### Calculated elastic constant C11 and Debye temperature of crystals that contain oxygen

Calculations with MACE-MPA-0 in MACE 0.3.16 gave the elastic constant C11 and Debye temperature of 12 crystals that contain oxygen. These values are collected in the table.

```
crystal              C11 (GPa)  elastic Debye temperature (K)
ScBO3 (R-3c)             323.0                         725.49
MgHfAl2O6 (R3)           337.1                         612.51
LaAlO3 (R-3c)            335.6                         599.92
ZnCuGe2O6 (R3)           323.7                         538.86
Sr2HfTiO6 (P4mm)         285.4                         505.33
Sr2NbSnO6 (P4/m)         198.4                         479.57
Mg4TeO7 (F-43m)          133.2                         476.79
Sr3Ru2SnO9 (P4/mmm)      249.9                         472.34
LiScPb2O6 (P-31m)        227.3                         409.16
LaMgPO (R-3m)            138.1                         407.10
ZnCdGe2O6 (R3)           277.7                         390.24
AuO2 (Fd-3m)             122.7                         264.33
```

In elastic constant C11, MgHfAl2O6 leads the table with 337.1 GPa. AuO2 comes last with 122.7 GPa. The elastic constant C11 tends to follow the Debye temperature. It is mostly higher where the Debye temperature is higher. Mg4TeO7 is an exception. Its Debye temperature is higher than that of ZnCdGe2O6, 476.79 K against 390.24 K. Yet its elastic constant C11 is lower, 133.2 GPa against 277.7 GPa.